# Point defects in crystals that contain aluminium: change in volume per atom, density of states near the Fermi level and substitution energy

The table below lists the change in volume per atom, density of states near the Fermi level and substitution energy of 10 point defects in crystals that contain aluminium, which we calculate with PBE in the unnamed plane-wave code.

```
crystal    crystal structure                                                              defect  change in volume (%)  DOS within 0.4 eV of the Fermi level (states/eV per atom)  substitution energy (eV)
AlAg6Sn                 Pmm2                                          Cu-doped, cell of 32 atoms                 −0.99                                                      0.291                      0.19
AlBSb2                   R3m                                          Zn-doped, cell of 28 atoms                  1.99                                                      0.126                     −1.79
YAl2             cubic Laves                                          Zr-doped, cell of 24 atoms                 −1.74                                                      0.492                      0.21
CrAl10W                 P312                                          Ge-doped, cell of 36 atoms                  0.23                                                      0.262                      0.78
AlIr                    P3m1  Si-doped, −3% biaxial strain in the (0001) plane, cell of 32 atoms                 −0.20                                                      0.548                      0.57
ZrHfAl4C5                R3m                                          Ga-doped, cell of 33 atoms                  0.42                                                      0.153                      1.21
AlGa2PN2                P3m1                                           O-doped, cell of 36 atoms                  1.29                                                      0.100                     −1.10
AlGaW2B2                Amm2                                          Pb-doped, cell of 30 atoms                  3.11                                                      0.243                      3.86
Al3NiCu                 P3m1                                          Pd-doped, cell of 45 atoms                  1.05                                                      0.211                     −0.22
Ta3AlC2             P6_3/mmc                                           N-doped, cell of 48 atoms                 −0.13                                                      0.215                     −0.32
```

At the top of the range for density of states near the Fermi level stands Si-doped AlIr with 0.548 states/eV per atom. At the bottom stands O-doped AlGa2PN2 with 0.100 states/eV per atom. As a rule, where the change in volume per atom is larger, the density of states near the Fermi level is lower. One departure is seen for Pb-doped AlGaW2B2, whose change in volume per atom of 3.11 % is larger than the 0.42 % of Ga-doped ZrHfAl4C5, while its density of states near the Fermi level of 0.243 states/eV per atom is higher than the 0.153 states/eV per atom of Ga-doped ZrHfAl4C5. All defects here carry no charge. We take their energies for atoms exchanged with the pure elements.